Calculated density, mean nearest-neighbour distance and band gap of crystals of space group C2

We look at 17 crystals of space group C2. The table gives their density, mean nearest-neighbour distance and band gap. The values were calculated in VASP 6.6.1 with PBEsol. The mean atomic mass needs no calculation of the crystal. The formula is enough.

```
crystal	density (g/cm³)	mean nearest-neighbour distance (Å)	band gap (eV)	mean atomic mass (u)
Ta3Si2Ge4	10.7	2.61	0.0	98.8
Ti2WSi2Ge4	7.9	2.58	0.0	69.6
AlGaInSb2As	5.1	2.57	0.2	88.3
Zn6Te5Se	5.7	2.55	1.1	92.4
Cd2Ge2Bi3P	7.0	2.55	0.0	128.5
Ti3TaSi4Ge4	6.8	2.54	0.0	60.6
Al2Ga2In2SbAs5	5.0	2.51	0.3	76.6
Zr2Ti2Pt3Si5	8.8	2.51	0.0	83.7
Zn4Ge2SnPbAs8	5.7	2.47	0.0	83.3
ZnCu2SnSe2S2	5.3	2.33	0.0	66.7
TaNbC2	11.3	2.22	0.0	74.5
GaPSe2S2	3.8	2.15	1.5	53.8
Sr3Cu2PbO6	6.7	2.12	0.0	57.8
NaLiTa2Ge2O10	5.8	1.85	3.4	43.6
Ca2SiGeSn2O10	4.8	1.84	3.0	36.1
Si3Pb3N8	7.5	1.82	0.0	58.4
Li2Ta2SiGeO10	5.4	1.79	3.8	39.8
```

- The density and the band gap mostly move in opposite ways. A crystal with a higher density usually has a smaller band gap.
- Compare NaLiTa2Ge2O10 and AlGaInSb2As. The density is higher for NaLiTa2Ge2O10, 5.8 g/cm³ against 5.1 g/cm³. Still, the band gap of NaLiTa2Ge2O10 is larger, 3.4 eV against 0.2 eV.
- Of all the crystals, TaNbC2 has the highest density. It is 11.3 g/cm³. At the other end stands GaPSe2S2, with 3.8 g/cm³.
- A similar density does not mean a similar band gap. Zn4Ge2SnPbAs8 and NaLiTa2Ge2O10 show this. Their density values are 5.7 g/cm³ and 5.8 g/cm³. Their band gap values are 0.0 eV and 3.4 eV.
- Now group the crystals. Those that contain gallium number 3. Their density averages 4.6 g/cm³, against 7.1 g/cm³ for the others.